Calculations with RPBE in SIESTA gave the work function and density of states near the Fermi level of 7 films with (010) faces. These values are collected in the table. The geometries were not relaxed in these runs. They had been relaxed with PBEsol before.

| crystal | crystal structure | film | work function (eV) | DOS within 0.2 eV of the Fermi level (states/eV per atom) |
|---|---|---|---|---|
| TiVO4(010) | Cmmm | 6.5 Å | 5.0 | 0.171 |
| Au3Pt(010) | C2/m | 4.3 Å | 4.6 | 0.494 |
| PtGe2(010) | Pnnm | 12.4 Å | 4.3 | 0.418 |
| ZrP2(010) | Pnma | 3.5 Å | 4.2 | 0.321 |
| ZrHfCo4Si4(010) | C2/m | 7.4 Å | 4.2 | 1.007 |
| GaNi2Bi(010) | Pmc2_1 | 6.0 Å | 3.6 | 0.636 |
| Ti3SeS2(010) | Cm | 9.8 Å | 3.2 | 0.729 |

The work function is largest for TiVO4(010) and smallest for Ti3SeS2(010). The values are 5.0 eV and 3.2 eV. In most pairs of crystals, the one with the larger work function has the lower density of states near the Fermi level. Au3Pt(010) is an exception. Its work function is larger than that of ZrP2(010), 4.6 eV against 4.2 eV. Yet its density of states near the Fermi level is higher, 0.494 states/eV per atom against 0.321 states/eV per atom.